Calculated values, PBE in VASP 6.6.1: minimum optical phonon frequency, maximum zone-centre phonon frequency without LO shift and volume per atom for 8 crystals that contain tantalum, one row per crystal. The mean atomic mass is not a result of the calculations. It follows from the formula.

| crystal | min. optical phonon at Γ (cm⁻¹) | max. phonon at Γ, no LO shift (cm⁻¹) | mean atomic mass (u) | volume per atom (Å³) |
|---|---|---|---|---|
| TaO2F (P4/mmm) | -143.7 | 513 | 57.99 | 15.5 |
| Rb2TaNbS6 (Fm-3m) | -110.6 | 454 | 63.72 | 23.4 |
| TaWSi2 (P4/mmm) | -83.7 | 388 | 105.24 | 16.5 |
| Na3TaSe4 (I-43m) | 54.0 | 257 | 70.73 | 26.6 |
| Li2TaAsO6 (R-3) | 75.8 | 839 | 36.57 | 9.9 |
| LuTaO4 (P2_1) | 107.9 | 766 | 69.99 | 11.8 |
| TaCr (Cmmm) | 204.5 | 232 | 116.47 | 15.1 |
| TaB2 (P6/mmm) | 397.4 | 792 | 67.52 | 9.2 |

Of all rows, Na3TaSe4 shows the largest volume per atom, at 26.6 Å³. The smallest volume per atom belongs to TaB2, at 9.2 Å³. Where the volume per atom is larger, the maximum zone-centre phonon frequency without LO shift is usually lower. The rule is not strict.

One exception is Rb2TaNbS6: its volume per atom is larger than that of TaCr (23.4 Å³ against 15.1 Å³), yet its maximum zone-centre phonon frequency without LO shift is higher (454 cm⁻¹ against 232 cm⁻¹). Mean volume per atom: 12.4 Å³ over the 3 crystals that contain oxygen, 18.2 Å³ over all others. Negative values in this phonon table are imaginary frequencies. If a structure has one, I take it that the structure is not stable as it stands here.